Point defects in crystals that contain nitrogen, maximum atomic spin moment, distance to the site's neighbours and maximum gap near the Fermi level

The table lists the maximum atomic spin moment, distance to the site's neighbours and maximum gap near the Fermi level of 10 point defects in crystals that contain nitrogen, calculated with PBEsol in GPAW.

```
crystal    crystal structure                             defect  max. spin moment of an atom (μB)  mean distance to neighbours (Å)  max. gap near the Fermi level (eV)
Si2GeN4                   Pm         Sb-doped, cell of 28 atoms                             0.156                           1.9965                                 1.8
SiGe5N8                F-43m                            3.12% C                             0.133                           1.9709                                 1.4
Ba2H3NO6               P-62m          Y-doped, cell of 24 atoms                             0.150                           2.5852                                 3.1
AlN                 wurtzite                            12.5% C                             0.194                           1.9546                                 3.2
ZnH8Br2N4               C2/m         Si-doped, cell of 30 atoms                             0.202                           1.4909                                 2.3
Si3N4                 P6_3/m          C-doped, cell of 28 atoms                             0.221                           1.8181                                 3.0
Na3NO3                  I4cm                            8.33% F                             0.263                           2.2234                                 0.6
Ge3N4                 P6_3/m                            12.5% C                             0.239                           1.8941                                 0.9
BN                         –  Ge-doped, sheet, cell of 32 atoms                             0.191                           2.0025                                 2.6
SiGeN2O                   Cm                             25% Al                             0.094                           1.8265                                 3.1
```

The distance to the site's neighbours ranges from 1.4909 Å for Si-doped ZnH8Br2N4 to 2.5852 Å for Y-doped Ba2H3NO6. Between the maximum gap near the Fermi level and the distance to the site's neighbours there is no clear relation in this data.